The workflow computed densities of states near the Fermi level for 9 crystals of space group P3m1 that contain selenium. It used HSE06 as the method and VASP as the program. The results are collected in the following table. The calculations start from structures that had already been relaxed with r2SCAN+rVV10. Mean atomic masses are taken from the chemical formulas. They are not outputs of the calculations.

```
crystal      mean atomic mass (u)  DOS within 0.2 eV of the Fermi level (states/eV per atom)
TaPt2Te3Se3                132.31                                                       0.30
HgGeSe                     117.40                                                       0.11
TaMo2Te4Se2                115.69                                                       0.30
TaPt2Se4S2                 105.68                                                       0.19
TaW2Se4S2                  103.18                                                       0.32
Hf2TaSe4S2                 101.99                                                       0.21
TaSn2Se4S2                  88.71                                                       0.19
CdGeSe                      88.00                                                       0.26
ZnGeSe                      72.33                                                       0.26
```

In this table, the density of states near the Fermi level and the mean atomic mass show no clear relation. The density of states near the Fermi level ranges from 0.11 states/eV per atom for HgGeSe to 0.32 states/eV per atom for TaW2Se4S2.